We calculated the work function and net spin moment per atom of 11 films with (10-10) faces. The method was LDA, and the program was SIESTA 5.4.2. The atomic positions and cells had been relaxed with PBEsol before these runs.

```
crystal,crystal structure,film,work function (eV),net moment per atom (μB)
NbFe2(10-10),P6_3/mmc,8.1 Å,4.058,0.661
CrTe(10-10),NiAs type,10.5 Å,4.700,1.788
FeSe(10-10),–,"10 Å, Se at the surface",5.046,1.017
MnPdTe2(10-10),P-3m1,10.7 Å,4.983,0.884
MnSb(10-10),–,"10 Å, Sb at the surface",4.667,1.498
Cr3NiSb4(10-10),P-3m1,10.3 Å,4.810,1.103
NiPd(10-10),R-3m,6.1 Å,5.144,0.546
Fe3TeSe2(10-10),–,"10 Å, Te at the surface",4.651,0.952
Ti2CrN3(10-10),P-3m1,10.3 Å,3.612,0.225
FeNi(10-10),R-3m,3.6 Å,4.669,1.765
Mn3BiSb2(10-10),–,"10 Å, Bi at the surface",4.419,1.504
```

The work function ranges from 3.612 eV for Ti2CrN3(10-10) to 5.144 eV for NiPd(10-10). The net spin moment per atom does not follow the work function in any clear way here. Fe3TeSe2(10-10) and FeNi(10-10) are close in work function, with 4.651 eV and 4.669 eV. In net spin moment per atom they are far apart, at 0.952 μB and 1.765 μB.